Point defects in crystals that contain silicon: distance to the site's neighbours and change in volume per atom

For 15 point defects in crystals that contain silicon, distance to the site's neighbours and change in volume per atom were computed at the PBEsol level using VASP 6.6.1 and are summarized in the table.

| crystal | crystal structure | defect | mean distance to neighbours (Å) | change in volume (%) |
|---|---|---|---|---|
| Si5Ge2C3 | C2 | 20% Al | 2.08 | 0.049 |
| TiSiC2 | P3m1 | As-doped, cell of 36 atoms | 2.44 | 2.847 |
| Si | R-3 | C-doped, cell of 32 atoms | 1.98 | −3.760 |
| Si3N4 | P6_3/m | 16.7% In | 2.04 | 8.396 |
| HfSiC2 | R3m | Al-doped, cell of 28 atoms | 2.10 | 1.015 |
| Li2MgSi | P-43m | N-doped, cell of 32 atoms | 3.02 | −2.002 |
| Si2GeSn | R3m | 14.3% Sb, −2.4% biaxial strain in the (0001) plane | 2.69 | 1.106 |
| CaSi | Cmcm | 6.25% Ga | 2.50 | 0.724 |
| TaSi5C6 | P3m1 | 16.7% P | 2.42 | 12.148 |
| SiGe | R-3m | 7.14% Al, −1% biaxial strain in the (0001) plane | 2.43 | 0.829 |
| SiSn | Pmma | 6.25% Sb | 2.76 | 2.051 |
| SiGePbC | P3m1 | 25% As, −2.4% biaxial strain in the (0001) plane | 2.47 | 3.113 |
| CoSi | P2_13 | Ga-doped, cell of 32 atoms | 2.55 | 0.844 |
| Ti2Si3C5 | R3m | 6.67% N | 1.94 | −0.615 |
| CdCu2SiSe4 | I-4 | Tl-doped, cell of 32 atoms | 2.80 | 1.620 |

No correlation between change in volume per atom and distance to the site's neighbours can be identified from these values. The largest change in volume per atom is found for TaSi5C6 with 16.7% P, the smallest change in volume per atom for C-doped Si.